Below are the surface energy, mean nearest-neighbour distance and work function for 12 films with (0001) faces, calculated with PBEsol as implemented in SIESTA.

```
crystal         crystal structure    film  surface energy (J/m²)  mean nearest-neighbour distance (Å)  work function (eV)
Au(0001)                 P6_3/mmc  16.7 Å                   1.31                                 2.89                5.27
AlCo2Si2(0001)              P-3m1  13.9 Å                   1.95                                 2.30                4.89
Ru(0001)                      hcp   6.4 Å                   3.07                                 2.58                4.86
Re(0001)                 P6_3/mmc  11.2 Å                   3.34                                 2.67                4.80
AlCoW(0001)                P3_112  10.7 Å                   2.13                                 2.50                4.47
WSn2(0001)                 P6_222  10.0 Å                   1.15                                 2.77                4.13
LiAg3(0001)              P6_3/mmc  11.7 Å                   1.03                                 2.80                4.05
LiAg2(0001)                 P-3m1  20.6 Å                   0.94                                 2.72                3.97
Cd(0001)                      hcp  10.6 Å                   0.51                                 3.02                3.85
Zr(0001)                      hcp  15.5 Å                   1.89                                 3.07                3.68
Mg(0001)                     R-3m  13.0 Å                   0.70                                 3.16                3.28
Li2AgP(0001)             P6_3/mmc  11.5 Å                   0.56                                 2.51                1.89
```

There is a general tendency for the surface energy to be higher where the work function is larger, with some exceptions. One pair that goes against the trend is Au(0001) and Re(0001). The work function is 5.27 eV for Au(0001) and 4.80 eV for Re(0001), while the surface energy is 1.31 J/m² and 3.34 J/m², so the surface energy of Au(0001) is lower despite its larger work function. The same happens with LiAg3(0001) and Zr(0001), where LiAg3(0001) has a larger work function of 4.05 eV against 3.68 eV for Zr(0001) and still ends up with a lower surface energy, 1.03 J/m² as opposed to 1.89 J/m².